# Results for films that contain tellurium: ionisation energy and minimum direct gap

Using VASP at the PBE+D4 level, we calculated the ionisation energy and minimum direct gap of 7 films that contain tellurium. The results are tabulated below. Before these calculations, all structures had been relaxed with PBEsol.

| crystal | crystal structure | film | ionisation energy (eV) | minimum direct gap (eV) |
|---|---|---|---|---|
| MgCdTe2(11-20) | P3m1 | 6.9 Å | 5.587 | 2.23 |
| BaAl2Te4(100) | I422 | 8.5 Å | 5.461 | 2.07 |
| Mg5Zn10Te9Se6(100) | – | 11 Å, Se at the surface | 5.419 | 1.61 |
| MgZn2Te3(100) | – | 11 Å, Te at the surface | 5.334 | 2.01 |
| Hg2TeSe(010) | Pmc2_1 | 7.7 Å | 4.875 | 0.44 |
| BiSb3Te5Se(010) | Cm | 4.3 Å | 4.775 | 1.25 |
| Bi2TeO2(101) | I4/mmm | 3.8 Å | 4.543 | 1.45 |

MgCdTe2(11-20) tops the table for ionisation energy with 5.587 eV, while Bi2TeO2(101) comes last with 4.543 eV. As a rule, though not in every case, the minimum direct gap is larger where the ionisation energy is higher. Hg2TeSe(010) and Bi2TeO2(101) go against this tendency. Hg2TeSe(010) has the higher ionisation energy (4.875 eV against 4.543 eV), yet its minimum direct gap is smaller (0.44 eV against 1.45 eV).